**Crystals of three elements: calculated volume per atom and formation energy**

The following table summarises calculated volume per atom and formation energy for 16 crystals of three elements, obtained with PBE in GPAW 26.7.0.

```
crystal   structure  volume per atom (Å³)  formation energy (eV/atom)
CaMg7Si4      P-43m                22.535                     -0.1812
LuInAg2     Heusler                20.778                     -0.3221
Au2PbP2        Cmcm                21.806                     -0.1527
K2AgAs         Cmcm                30.794                     -0.4084
Al2TeO6    P4_2/mnm                 9.955                     -2.1231
V6AlAs         Pm-3                13.658                     -0.2955
GeSn2Pb          Pm                34.747                      0.1297
Hf2Ge3Sn      I-4m2                29.210                      0.2979
Ni3PtSn4        R3m                17.799                     -0.1736
AlMo6Ge        Pm-3                15.265                     -0.2096
Ni3IrSn4        R3m                17.479                     -0.1053
MoSi3C4       P-43m                11.434                      0.2084
LiAgH3          R3c                 9.575                      0.0658
Ni4Te3Se      P-3m1                17.735                     -0.1853
Cd2HgSe3      I-4m2                30.012                     -0.4994
FeCoNi2        Pmm2                11.133                     -0.0214
```

The volume per atom and the formation energy do not appear to be related in any consistent way for these crystals. Of the crystals listed, Hf2Ge3Sn has the highest formation energy (0.2979 eV/atom), while the lowest formation energy belongs to Al2TeO6 (-2.1231 eV/atom).